**Results for point defects in crystals that contain zirconium: defect formation energy and maximum shift of a host atom**

We calculated the defect formation energy and maximum shift of a host atom of 9 point defects in crystals that contain zirconium with PBEsol in VASP 6.6.1 and give the results in the table.

\begin{tabular}{lrrrr}
\hline
crystal & crystal structure & defect & defect formation energy (eV) & max. shift of a host atom (Å) \\
\hline
ZrHf2TiN4 & R3m & Hf vacancy (site 1 of 2), cell of 31 atoms & 2.977 & 0.11 \\
ZrZnNi4 & F-43m & Zr-on-Zn antisite, cell of 24 atoms & -0.033 & 0.11 \\
ZrHfTiN3 & P3m1 & Zr-on-Ti antisite, cell of 24 atoms & 0.063 & 0.06 \\
Zr2HfTiO8 & I-4 & Ti-on-Zr antisite (8-fold site), cell of 24 atoms & 2.272 & 0.09 \\
ZrSn2S6 & – & Sn vacancy, sheet, cell of 26 atoms & 3.047 & 2.11 \\
Zr3CN2 & P-3m1 & C-on-N antisite, cell of 24 atoms & 1.882 & 0.02 \\
Sr2ZrHfO6 & C2/m & Li interstitial, cell of 31 atoms & 2.196 & 0.39 \\
Sr2ZrTiO6 & I4/m & Ti-on-Sr antisite, cell of 30 atoms & 3.142 & 0.80 \\
ZrBeSi & Cmcm & Be-on-Si antisite, +0.75\% biaxial strain in the (10-10) plane, cell of 24 atoms & 1.576 & 0.07 \\
\hline
\end{tabular}

The maximum shift of a host atom ranges from 0.02 Å for the C-on-N antisite in Zr3CN2 up to 2.11 Å for the Sn vacancy in ZrSn2S6. In most cases a crystal whose defect formation energy is higher than another's also has a maximum shift of a host atom that is larger. Compare the C-on-N antisite in Zr3CN2 and the Zr-on-Zn antisite in ZrZnNi4: the defect formation energy is 1.882 eV for the C-on-N antisite in Zr3CN2 and -0.033 eV for the Zr-on-Zn antisite in ZrZnNi4, while the maximum shift of a host atom is 0.02 Å and 0.11 Å. So here the higher defect formation energy goes with the smaller maximum shift of a host atom.

All defects here are neutral. Their energies refer to atoms exchanged with the pure elements.